For 12 films that contain arsenic, the ionisation energy and surface energy below were computed with PBEsol using Quantum ESPRESSO 7.5.

```
crystal             crystal structure   film  ionisation energy (eV)  surface energy (J/m²)
Al5As2P3(11-20)                   R3m  7.9 Å                   5.587                    0.9
Al5As3P2(11-20)                   R3m  7.9 Å                   5.516                    0.9
Al3As2P(11-20)                   P3m1  7.9 Å                   5.496                    0.8
AlGa4As4P(100)                   Imm2  6.0 Å                   5.158                    0.8
Al2Ga3As5(100)                  I-4m2  8.0 Å                   5.134                    0.7
AlGaInAs3(100)                   Imm2  6.2 Å                   4.994                    0.7
CaLiGaAs2(11-20)                 P3m1  6.2 Å                   4.410                    0.7
Ga3SbAsP(010)                      Cm  6.1 Å                   4.972                    0.7
GaIn4As4P(010)                   Imm2  6.3 Å                   4.848                    0.6
AlGa4Sb2As3(11-20)                R3m  6.2 Å                   4.918                    0.6
GaIn2SbAs2(11-20)                P3m1  6.5 Å                   4.846                    0.5
Tl3AsSe3(11-20)                   R3m  9.7 Å                   4.656                    0.3
```

The ionisation energy is highest for Al5As2P3(11-20), at 5.587 eV, and lowest for CaLiGaAs2(11-20), at 4.410 eV. The surface energy mostly rises with the ionisation energy: a higher ionisation energy tends to come with a higher surface energy. The trend fails for GaIn4As4P(010) against CaLiGaAs2(11-20). With the higher ionisation energy (4.848 eV against 4.410 eV), GaIn4As4P(010) has the lower surface energy (0.6 J/m² against 0.7 J/m²). For the 7 crystals that contain aluminium, the ionisation energy averages 5.258 eV. For the others it averages 4.746 eV.